Calculated density and mean nearest-neighbour distance of crystals of four elements

Listed below are 16 crystals of four elements, each with its density and mean nearest-neighbour distance as calculated with SevenNet-0+D3(BJ) in SevenNet. Calculations of this kind do not show whether all of these crystals can be made, and some of them exist only on paper.

```
crystal	structure	density (g/cm³)	mean nearest-neighbour distance (Å)
WMoSe2S2	P-6m2	7.5	2.47
ZnCdTeSe	R3m	5.6	2.55
Sr2HfTiO6	Amm2	6.3	2.09
YScAl2N4	P2/m	4.7	2.15
Ca6SiGeO2	Imm2	3.0	2.51
TaNbBi2O8	P2	8.4	2.01
GaInCu2O4	Pmma	6.2	1.91
NaHSeO4	P2_1/c	3.0	1.57
ZrTiPb2O6	P4/mbm	8.1	2.14
Sr2TaAlO6	Fm-3m	6.7	2.09
YAlInN3	I4mm	6.2	2.11
ZrSnPb2O6	Cm	8.3	2.12
GaIn3TeSe3	Cm	5.4	2.61
Sc2ZrGeO7	Cmc2_1	4.7	1.95
SiGe2SnO8	C2/m	6.0	1.85
Mg4SiSnO8	F-43m	4.2	1.88
```

For YScAl2N4 and ZrTiPb2O6, the mean nearest-neighbour distance is close (2.15 Å and 2.14 Å), whereas the density is not (4.7 g/cm³ and 8.1 g/cm³). Across these crystals, the density does not follow the mean nearest-neighbour distance in any evident way. On average, the density is 4.4 g/cm³ for the 3 crystals that contain silicon, against 6.2 g/cm³ for the rest.